Comparison of band gap and volume per atom across crystals of space group P-4m2

Each row gives the calculated band gap and volume per atom for one of 13 crystals of space group P-4m2. The calculations used r2SCAN, run in VASP.

```
crystal,band gap (eV),volume per atom (Å³)
GaIn3As4,0.2,26.99
Al2GaN3,3.5,10.74
GaAlAs2,1.5,22.74
CdSiN2,1.5,11.83
CdSb2C,0.0,24.31
CdGeAs2,0.0,25.46
GaAl3N4,3.8,10.66
In4Sb3As,0.0,33.51
Ga3InAs4,0.6,24.11
TlAgS2,0.0,25.65
Ga3InP4,1.7,21.53
MgGeSb2,0.0,31.48
LiTlSe2,0.7,27.18
```

Dividing the table by whether the crystals contain aluminium gives 3 crystals with a mean band gap of 2.9 eV and a remainder with a mean of 0.5 eV. The band gap and the volume per atom broadly move in opposite directions across the table. An exception is LiTlSe2. With a larger band gap than CdSb2C (0.7 eV and 0.0 eV), it has the larger volume per atom (27.18 Å³ and 24.31 Å³). Likewise, the band gap of GaIn3As4 is larger than that of CdGeAs2 (0.2 eV against 0.0 eV), but its volume per atom, at 26.99 Å³, is larger than that of CdGeAs2 (25.46 Å³).